### The maximum atomic spin moment and maximum gap near the Fermi level of point defects in crystals that contain oxygen from calculation

For each of 12 point defects in crystals that contain oxygen, we calculated the maximum atomic spin moment and maximum gap near the Fermi level with vdW-DF, using SIESTA, and the results are collected in the table below. Before these calculations, the structures had been relaxed with another method, PBEsol.

```
crystal    crystal structure                                            defect  max. spin moment of an atom (μB)  max. gap near the Fermi level (eV)
Mg3B2O6                 Pnnm                        Cu-doped, cell of 44 atoms                             0.562                                 3.8
HfTiO4                Pmc2_1                        In-doped, cell of 24 atoms                             0.342                                 3.3
MgZnO2                 I-42d  25% Li, +0.75% biaxial strain in the (001) plane                             0.151                                 2.9
Ba2LaNbO6               C2/m                        Ti-doped, cell of 40 atoms                             0.602                                 2.5
ZrSO                   P2_13                                           12.5% N                             0.411                                 2.3
HfSi3O8                 C2/m                                           6.25% N                             0.835                                 2.1
Al2CoO4               spinel                        Mn-doped, cell of 28 atoms                             4.464                                 1.1
Li2NbBiO6                 R3               Li-on-Nb antisite, cell of 40 atoms                             0.689                                 0.9
LaYNb2O8                  C2                                           6.25% P                             0.517                                 0.7
RbLaTiO4                I4mm                         P-doped, cell of 35 atoms                             0.716                                 0.7
MgZn3O4                I-42m                        Ni-doped, cell of 32 atoms                             1.570                                 0.6
MnO                     R-3m                       O vacancy, cell of 27 atoms                             4.374                                 0.6
```

A larger maximum atomic spin moment and a smaller maximum gap near the Fermi level tend to go together in these crystals, even if not every crystal fits the pattern. Look at HfSi3O8 with 6.25% N and LaYNb2O8 with 6.25% P to see that the rule is not strict: HfSi3O8 with 6.25% N has a larger maximum atomic spin moment (0.835 μB against 0.517 μB), but a larger maximum gap near the Fermi level (2.1 eV against 0.7 eV).